**Calculated band gaps for crystals that contain germanium**

Listed are 10 crystals that contain germanium with their band gaps, as calculated with BLYP in Quantum ESPRESSO. The underlying structures come from a prior relaxation with PBE. The mean atomic mass is derived from the formula rather than computed.

| crystal | structure | band gap (eV) | mean atomic mass (u) |
|---|---|---|---|
| TiGe2 | Fddd | 0.00 | 64.38 |
| Ti3Pt3Si2Ge | P-6 | 0.00 | 95.29 |
| Ti3Ir3Si2Ge | P-6 | 0.00 | 94.34 |
| SiGe | I-4m2 | 0.68 | 50.36 |
| Ti2PdPtSiGe | Pmm2 | 0.83 | 82.99 |
| Ti2Pt2SiGe | P-4m2 | 0.87 | 97.77 |
| HfGeO4 | Cmmm | 1.61 | 52.52 |
| MgGeO3 | R32 | 2.81 | 28.99 |
| GeO2 | R32 | 3.14 | 34.88 |
| Y2SiGeO7 | Pm | 4.24 | 35.50 |

Separating the 4 crystals that contain oxygen gives a mean band gap of 2.95 eV for them and 0.40 eV for the rest. A larger band gap generally goes with a lower mean atomic mass in this set. Ti2Pt2SiGe departs from this. Its band gap is larger than that of TiGe2 (0.87 eV against 0.00 eV), yet its mean atomic mass is higher (97.77 u against 64.38 u).

Measured band gaps are usually larger than those from BLYP.